Table: transverse speed of sound and lattice parameter a of crystals of space group P-62m that contain fluorine

The 6 crystals of space group P-62m that contain fluorine in the following table were each treated with SevenNet-0 in SevenNet 0.13.0, and the table shows the calculated transverse speed of sound and lattice parameter a.

```
crystal	transverse speed of sound (km/s)	a (Å)
Mg2SnF6	2.447	5.15
Zn2SnF6	2.092	5.22
ThNa2F6	1.970	6.07
ThK2F6	1.915	6.68
ThRb2F6	1.803	6.97
ThCs2F6	1.667	7.30
```

Whichever crystal comes first by transverse speed of sound comes last by lattice parameter a, and the same reversal holds for every position in the list. The lattice parameter a increases steadily along the series ThNa2F6 6.07 Å, ThK2F6 6.68 Å, ThRb2F6 6.97 Å, ThCs2F6 7.30 Å, in which a single element is replaced by the next one down its group. The lattice parameter a ranges from 5.15 Å for Mg2SnF6 to 7.30 Å for ThCs2F6.